### Electron affinity and mean nearest-neighbour distance computed for a set of films with (11-20) faces

For 12 films with (11-20) faces, the electron affinity and mean nearest-neighbour distance were calculated with PBE in GPAW and are given in the table.

```
crystal           crystal structure                    film  electron affinity (eV)  mean nearest-neighbour distance (Å)
BaPbSeS(11-20)                  R3m                   4.5 Å                     1.9                                 2.79
Cd2SeS(11-20)                  P3m1                   8.6 Å                     4.3                                 2.54
NaLiAl2S4(11-20)               P3m1                   7.7 Å                     3.4                                 2.30
ZnS(11-20)                   P6_3mc                   7.7 Å                     3.6                                 2.29
Ge5SnC2(11-20)                    –  7 Å, Sn at the surface                     4.1                                 2.12
LaTiTaO6(11-20)                P312                   7.9 Å                     3.8                                 1.96
MgSiO3(11-20)                   R3c                   9.8 Å                     3.1                                 1.75
GaInS3(11-20)                   R3c                  12.9 Å                     4.9                                 2.33
AlBAs2(11-20)                     –  9 Å, As at the surface                     4.5                                 2.17
AlInAsP(11-20)                 P3m1                   8.2 Å                     3.8                                 2.45
CaAl2SiPb(11-20)               P3m1                   6.5 Å                     3.9                                 2.68
ZnCdTe2(11-20)                  R3m                   6.8 Å                     3.7                                 2.68
```

Sorting by the mean nearest-neighbour distance gives no clear order in the electron affinity.